### Crystals that contain tellurium: calculated densities of states near the Fermi level

The table below lists the densities of states near the Fermi level of 15 crystals that contain tellurium, which I calculated with rev-vdW-DF2 in Quantum ESPRESSO. I took the mean atomic mass directly from the formula, as it did not come out of the calculations.

| crystal | structure | mean atomic mass (u) | DOS within 0.2 eV of the Fermi level (states/eV per atom) |
|---|---|---|---|
| Sc2Te2S | R-3m | 75 | 0.19 |
| Cd4TeSeS2 | Pmm2 | 90 | 0.16 |
| MoSnTeSe3 | P3m1 | 97 | 0.29 |
| Sn2Te2C | I4/mmm | 101 | 0.39 |
| CoTe2 | Pnnm | 105 | 0.91 |
| CdSnTeSe | R3m | 109 | 0.15 |
| TiPdTe4 | P-3m1 | 111 | 0.53 |
| TiSnTe4 | P2/m | 113 | 0.55 |
| TiSnTe4 | P-3m1 | 113 | 0.53 |
| TaGe2AsTe5 | P3m1 | 115 | 0.61 |
| ZrTe2 | R-3m | 115 | 0.33 |
| ZrMoTe4 | P2/m | 116 | 0.70 |
| TaWTe2Se2 | P3m1 | 130 | 0.53 |
| CdPbTeSe | P-6m2 | 132 | 0.06 |
| HfPdTe4 | P2/m | 133 | 0.49 |

The density of states near the Fermi level ranged from 0.06 states/eV per atom for CdPbTeSe up to 0.91 states/eV per atom for CoTe2. I could not see any clear link between the mean atomic mass and the density of states near the Fermi level in these results. These results said nothing about whether each crystal can actually be made. Some of them exist only on paper.